### Exercise: distance to the site's neighbours and density of states near the Fermi level across point defects in crystals that contain tungsten

Here 9 point defects in crystals that contain tungsten are compared by their distance to the site's neighbours and density of states near the Fermi level, each value calculated with optB88-vdW as implemented in CP2K.

```
crystal     crystal structure                                         defect  mean distance to neighbours (Å)  DOS within 0.4 eV of the Fermi level (states/eV per atom)
TaWSi4                   C2/m                                         25% Nb                             2.69                                                       0.26
TaWMo2Si8                Pmmm                                       6.25% In                             2.76                                                       0.27
W3MoTe4Se4                 Pm                                       12.5% Br                             2.63                                                       0.29
TaWTeS3                  P3m1                                       8.33% Cl                             2.60                                                       0.30
TaWSeS3                  P3m1                                       16.7% Sb                             3.03                                                       0.31
TaWTe2Se2                P3m1  25% N, +2% biaxial strain in the (0001) plane                             2.15                                                       0.45
VCrWN3                   P3m1                                        16.7% C                             2.11                                                       0.55
TaVWN3                    P-6                                         25% Nb                             2.16                                                       0.57
TiRu5W4                P4/mmm                                         25% Ta                             2.83                                                       0.91
```

No clear connection between density of states near the Fermi level and distance to the site's neighbours can be read from these values. Splitting the table helps. For the 6 crystals that contain tantalum, the mean density of states near the Fermi level is 0.36 states/eV per atom, and for the remaining ones it is 0.58 states/eV per atom. The density of states near the Fermi level ranges from 0.26 states/eV per atom for TaWSi4 with 25% Nb up to 0.91 states/eV per atom for TiRu5W4 with 25% Ta.